Density, net spin moment per atom and lattice parameter a of crystals with the spinel structure

Listed: density, net spin moment per atom and lattice parameter a of 14 crystals with the spinel structure, computed with r2SCAN in VASP. No calculation was needed for the mean atomic mass, which follows directly from the formula.

| crystal | density (g/cm³) | mean atomic mass (u) | net moment per atom (μB) | a (Å) |
|---|---|---|---|---|
| LiCu2F4 | 4.420 | 30.00 | 0.1 | 8.58 |
| Ti2CoO4 | 4.799 | 31.24 | 0.1 | 8.46 |
| V2CoO4 | 5.048 | 32.12 | 1.0 | 8.40 |
| Cr2NiO4 | 5.277 | 32.38 | 0.6 | 8.29 |
| MnFe2O4 | 5.069 | 32.95 | 0.7 | 8.45 |
| MnNi2O4 | 5.630 | 33.76 | 1.0 | 8.23 |
| TiCu2O4 | 5.400 | 34.14 | 0.3 | 8.38 |
| GeFe2O4 | 5.592 | 35.47 | 1.1 | 8.39 |
| GeNi2O4 | 6.061 | 36.29 | 0.6 | 8.23 |
| Ga2CoO4 | 5.980 | 37.48 | 0.4 | 8.35 |
| Cr2FeS4 | 3.886 | 41.15 | 0.3 | 9.95 |
| ZnCr2S4 | 3.956 | 42.52 | 0.9 | 10.00 |
| NiRh2O4 | 7.140 | 46.93 | 0.0 | 8.49 |
| Cr2CdSe4 | 5.598 | 76.04 | 0.9 | 10.81 |

Of all entries, GeFe2O4 has the largest net spin moment per atom (1.1 μB) and NiRh2O4 the smallest (0.0 μB). No clear relation between the lattice parameter a and the net spin moment per atom is seen in this table. The lattice parameter a of MnFe2O4 (8.45 Å) is close to that of NiRh2O4 (8.49 Å). Their net spin moment per atom, however, is 0.7 μB and 0.0 μB respectively.